# Change in volume per atom, distance to the site's neighbours and substitution energy calculated for copper-doped crystals

Calculations with MACE-MPA-0+D3(BJ) in MACE provided the change in volume per atom, distance to the site's neighbours and substitution energy of the 15 copper-doped crystals listed here.

```
crystal     crystal structure                                                                defect  change in volume (%)  mean distance to neighbours (Å)  substitution energy (eV)
MgZnO2                  P-4m2                                            Cu-doped, cell of 32 atoms                  0.29                            2.007                       4.9
MoSe2                P6_3/mmc                                            Cu-doped, cell of 24 atoms                  0.42                            2.505                       3.7
ZnF2                   rutile                                            Cu-doped, cell of 24 atoms                 −0.41                            2.047                       2.7
SnS2                   P6_3mc                                            Cu-doped, cell of 24 atoms                 −2.62                            2.422                       2.7
ZnGeO3                    R-3                                            Cu-doped, cell of 40 atoms                 −0.11                            2.029                       2.4
ZnCdO2                   P3m1                                            Cu-doped, cell of 32 atoms                 −0.28                            2.040                       2.4
ZnO                 rock salt                                            Cu-doped, cell of 32 atoms                 −0.19                            2.177                       2.1
Mg3ZnO4                P4/mmm                                            Cu-doped, cell of 32 atoms                 −0.25                            2.146                       1.8
ZnSiN2                    R3m                                            Cu-doped, cell of 28 atoms                 −1.12                            1.972                       1.3
MgZnCd2Te4                I-4                                            Cu-doped, cell of 32 atoms                 −1.17                            2.624                       0.9
TiNiSn                  I-4m2  Cu-doped, +0.75% biaxial strain in the (001) plane, cell of 24 atoms                  0.35                            2.595                       0.9
ZnBe3SeO3                  Pm                                            Cu-doped, cell of 32 atoms                 −0.02                            2.148                       0.8
ZnSnTe2                   R3m                                            Cu-doped, cell of 28 atoms                 −0.82                            2.533                       0.8
NaCdSb                   Pnma                                            Cu-doped, cell of 24 atoms                 −2.82                            2.699                       0.5
Y2NiPdBi2                 R3m                                            Cu-doped, cell of 24 atoms                  0.41                            2.843                       0.5
```

The change in volume per atom does not follow the substitution energy in any clear way here. Among these crystals, the change in volume per atom is largest for Cu-doped MoSe2, at 0.42 %, and smallest for Cu-doped NaCdSb, at −2.82 %.

All defects are treated as neutral. Their energies are given for atoms exchanged with the pure elements.